The table below lists the mean nearest-neighbour distance, formation energy and density of 6 crystals that contain germanium, calculated with r2SCAN+rVV10 in VASP 6.6.1. The mean atomic mass column needs no calculation of the crystal. The formula fixes it.

| crystal | mean nearest-neighbour distance (Å) | mean atomic mass (u) | formation energy (eV/atom) | density (g/cm³) |
|---|---|---|---|---|
| Ge3C (P-3m1) | 2.104 | 57 | 0.5466 | 5.455 |
| GeP (R3m) | 2.341 | 52 | -0.0063 | 3.911 |
| Sc2GeTe4 (R-3m) | 2.805 | 96 | -0.3625 | 5.121 |
| ScGeSbSe4 (R3m) | 2.687 | 79 | -0.8233 | 5.250 |
| ScRhGe (P-62m) | 2.611 | 73 | -1.0675 | 7.456 |
| Cd3GeO4 (Cm) | 2.083 | 59 | -1.2357 | 7.215 |

The mean nearest-neighbour distance ranges from 2.083 Å for Cd3GeO4 up to 2.805 Å for Sc2GeTe4. In most cases a crystal with a larger mean nearest-neighbour distance than another also has a higher mean atomic mass. Cd3GeO4 and GeP break the rule: GeP has a larger mean nearest-neighbour distance (2.341 Å against 2.083 Å) and still a lower mean atomic mass (52 u against 59 u).